VASP calculations with PBE supplied the ionisation energy and band gap of the 9 films that contain hafnium tabulated below.

```json
[
  {"crystal": "HfTiO4(001)", "crystal structure": "C2/m", "film": "6.5 Å", "ionisation energy (eV)": 8.6, "band gap (eV)": 3.85},
  {"crystal": "HfO2(001)", "crystal structure": "P2_1/c", "film": "13.2 Å", "ionisation energy (eV)": 7.1, "band gap (eV)": 3.79},
  {"crystal": "ZrHf3O8(010)", "crystal structure": "Cmmm", "film": "6.9 Å", "ionisation energy (eV)": 7.5, "band gap (eV)": 3.78},
  {"crystal": "ZrHfO4(100)", "crystal structure": "P2_1", "film": "10.2 Å", "ionisation energy (eV)": 7.2, "band gap (eV)": 3.52},
  {"crystal": "Sr2HfO4(010)", "crystal structure": "Pbam", "film": "5.2 Å", "ionisation energy (eV)": 4.0, "band gap (eV)": 2.45},
  {"crystal": "Li2HfN2(10-11)", "crystal structure": "P-3m1", "film": "5.0 Å", "ionisation energy (eV)": 2.7, "band gap (eV)": 1.46},
  {"crystal": "MgHfN2(110)", "crystal structure": "I-42d", "film": "8.6 Å", "ionisation energy (eV)": 3.9, "band gap (eV)": 1.26},
  {"crystal": "HfVO4(010)", "crystal structure": "Pc", "film": "9.9 Å", "ionisation energy (eV)": 4.7, "band gap (eV)": 0.16},
  {"crystal": "HfC(110)", "crystal structure": "zinc blende", "film": "10.7 Å", "ionisation energy (eV)": 3.2, "band gap (eV)": 0.15}
]
```

- The band gap and the ionisation energy mostly rise together in this table.
- Compared with HfVO4(010), Li2HfN2(10-11) has a larger band gap, 1.46 eV against 0.16 eV. Even so, its ionisation energy of 2.7 eV is lower than that of HfVO4(010), 4.7 eV.
- The 6 crystals that contain oxygen have a mean band gap of 2.92 eV. The others average 0.96 eV.
- Of the crystals listed, HfTiO4(001) has the largest band gap, 3.85 eV, and HfC(110) the smallest, 0.15 eV.